# Layer spacing, band gap and mean nearest-neighbour distance of sheets that contain sulfur

For 15 sheets that contain sulfur we calculated the layer spacing, band gap and mean nearest-neighbour distance with PBE+D3(BJ), using the unnamed code, and the results are collected in the table below.

```
crystal	form	layer spacing (Å)	band gap (eV)	mean nearest-neighbour distance (Å)
TiPdMoS6	3 layers	5.5949	0.00	2.380
TaWS4	4 layers	6.0009	0.00	2.424
NbS2	5 layers	5.7903	0.00	2.467
NbWSe2S2	2 layers	6.0912	0.00	2.463
Nb2W3Se5S5	2 layers	6.1265	0.00	2.465
ZnIn2S4	2 layers	12.3342	0.00	2.437
GeSeS	3 layers	5.8826	0.00	2.473
NbSnS4	4 layers	5.6039	0.00	2.484
Hf2Se3S3	3 layers	9.0353	0.00	2.450
VWS4	4 layers	5.9078	0.00	2.356
SiSeS	3 layers	5.8903	0.18	2.372
W2SeS3	4 layers	6.1744	0.25	2.427
W3Se2S4	4 layers	6.2080	0.41	2.435
In3TeSeS	3 layers	8.5219	0.74	2.645
HfS2	4 layers	5.7762	1.07	2.542
```

No consistent trend links the mean nearest-neighbour distance to the band gap in these data. The largest mean nearest-neighbour distance in the table belongs to In3TeSeS, at 2.645 Å, while VWS4 has the smallest, at 2.356 Å.